Using PBEsol+DMFT as implemented in w2dynamics, the maximum lasting d-shell moment and maximum instantaneous d-shell moment were calculated for 19 crystals that contain sulfur. The results are shown below. The structures were not relaxed with the same method: that step was done earlier with PBEsol. DMFT describes the paramagnet at 600 K. The mean atomic mass in the table is simply derived from the formula of each crystal.

```json
[
  {"crystal": "Ba2NiPtS6", "structure": "P3m1", "max. lasting moment of a d shell (μB)": 0.0, "mean atomic mass (u)": 72.1, "max. instantaneous moment of a d shell (μB)": 1.094},
  {"crystal": "SrMnSO6", "structure": "P312", "max. lasting moment of a d shell (μB)": 3.0, "mean atomic mass (u)": 30.1, "max. instantaneous moment of a d shell (μB)": 3.165},
  {"crystal": "Ti3VS6", "structure": "R-3", "max. lasting moment of a d shell (μB)": 2.1, "mean atomic mass (u)": 38.7, "max. instantaneous moment of a d shell (μB)": 2.498},
  {"crystal": "Ti3CoS6", "structure": "R-3", "max. lasting moment of a d shell (μB)": 0.7, "mean atomic mass (u)": 39.5, "max. instantaneous moment of a d shell (μB)": 1.522},
  {"crystal": "VS2", "structure": "rutile", "max. lasting moment of a d shell (μB)": 0.4, "mean atomic mass (u)": 38.4, "max. instantaneous moment of a d shell (μB)": 1.828},
  {"crystal": "Fe4SeS5", "structure": "C2", "max. lasting moment of a d shell (μB)": 0.2, "mean atomic mass (u)": 46.3, "max. instantaneous moment of a d shell (μB)": 1.632},
  {"crystal": "CrS", "structure": "NiAs type", "max. lasting moment of a d shell (μB)": 2.9, "mean atomic mass (u)": 42.0, "max. instantaneous moment of a d shell (μB)": 3.223},
  {"crystal": "NiS", "structure": "NiAs type", "max. lasting moment of a d shell (μB)": 0.2, "mean atomic mass (u)": 45.4, "max. instantaneous moment of a d shell (μB)": 1.086},
  {"crystal": "CsNbS3", "structure": "Amm2", "max. lasting moment of a d shell (μB)": 0.1, "mean atomic mass (u)": 64.4, "max. instantaneous moment of a d shell (μB)": 1.653},
  {"crystal": "FeCu3Se2S2", "structure": "Cmm2", "max. lasting moment of a d shell (μB)": 2.2, "mean atomic mass (u)": 58.6, "max. instantaneous moment of a d shell (μB)": 2.616},
  {"crystal": "Nb2S5", "structure": "C2/m", "max. lasting moment of a d shell (μB)": 0.1, "mean atomic mass (u)": 49.4, "max. instantaneous moment of a d shell (μB)": 1.646},
  {"crystal": "MnCu2SnS4", "structure": "I-4", "max. lasting moment of a d shell (μB)": 4.4, "mean atomic mass (u)": 53.6, "max. instantaneous moment of a d shell (μB)": 4.426},
  {"crystal": "Ti3MnS6", "structure": "R-3", "max. lasting moment of a d shell (μB)": 3.3, "mean atomic mass (u)": 39.1, "max. instantaneous moment of a d shell (μB)": 3.555},
  {"crystal": "NiS", "structure": "rock salt", "max. lasting moment of a d shell (μB)": 0.2, "mean atomic mass (u)": 45.4, "max. instantaneous moment of a d shell (μB)": 1.074},
  {"crystal": "MoCS", "structure": "Cmc2_1", "max. lasting moment of a d shell (μB)": 0.1, "mean atomic mass (u)": 46.7, "max. instantaneous moment of a d shell (μB)": 1.733},
  {"crystal": "CuS", "structure": "zinc blende", "max. lasting moment of a d shell (μB)": 0.0, "mean atomic mass (u)": 47.8, "max. instantaneous moment of a d shell (μB)": 0.556},
  {"crystal": "FeCu3S4", "structure": "P-43m", "max. lasting moment of a d shell (μB)": 2.2, "mean atomic mass (u)": 46.8, "max. instantaneous moment of a d shell (μB)": 2.583},
  {"crystal": "MnIn2AgSe3S", "structure": "Cm", "max. lasting moment of a d shell (μB)": 4.2, "mean atomic mass (u)": 82.7, "max. instantaneous moment of a d shell (μB)": 4.225},
  {"crystal": "Ba2SrRuS6", "structure": "R-3", "max. lasting moment of a d shell (μB)": 1.4, "mean atomic mass (u)": 65.6, "max. instantaneous moment of a d shell (μB)": 1.986}
]
```

Looking down the maximum instantaneous d-shell moment column, the largest value belongs to MnCu2SnS4 (4.426 μB) and the smallest to CuS (0.556 μB). On the whole, a larger maximum lasting d-shell moment goes with a larger maximum instantaneous d-shell moment in this table. A case that runs against it is Ti3CoS6, whose maximum lasting d-shell moment of 0.7 μB exceeds the 0.1 μB of MoCS, while its maximum instantaneous d-shell moment of 1.522 μB is smaller than the value for MoCS, 1.733 μB. Of the crystals in the table, 4 contain manganese. Their mean maximum instantaneous d-shell moment is 3.843 μB, compared with 1.782 μB for all the others.